Calculations with PBEsol in Quantum ESPRESSO 7.5 provided the maximum atomic spin moment and gap between filled and empty levels for the 8 point defects in crystals that contain oxygen in the following table.

```
crystal    crystal structure                               defect  max. spin moment of an atom (μB)  gap between filled and empty levels (eV)
MnCr2O4               spinel         Cr vacancy, cell of 27 atoms                              3.64                                      0.00
GaInO3                   R32                              16.7% N                              0.57                                      0.08
ZnHgSeSO8                 Pm            N-doped, cell of 24 atoms                              0.57                                      0.29
ZnN2O6                  Pa-3           Au-doped, cell of 36 atoms                              0.47                                      0.54
Ga3InO6                   R3     F interstitial, cell of 41 atoms                              0.21                                      0.00
AlBiO3                   R3c           Ge-doped, cell of 40 atoms                              0.15                                      0.48
CO2                 P4_12_12    Li interstitial, cell of 25 atoms                              0.14                                      0.00
MgAlGaO4                 R3m  Mg-on-Al antisite, cell of 28 atoms                              0.11                                      0.00
```

In this set of crystals, the gap between filled and empty levels does not follow the maximum atomic spin moment in any clear way.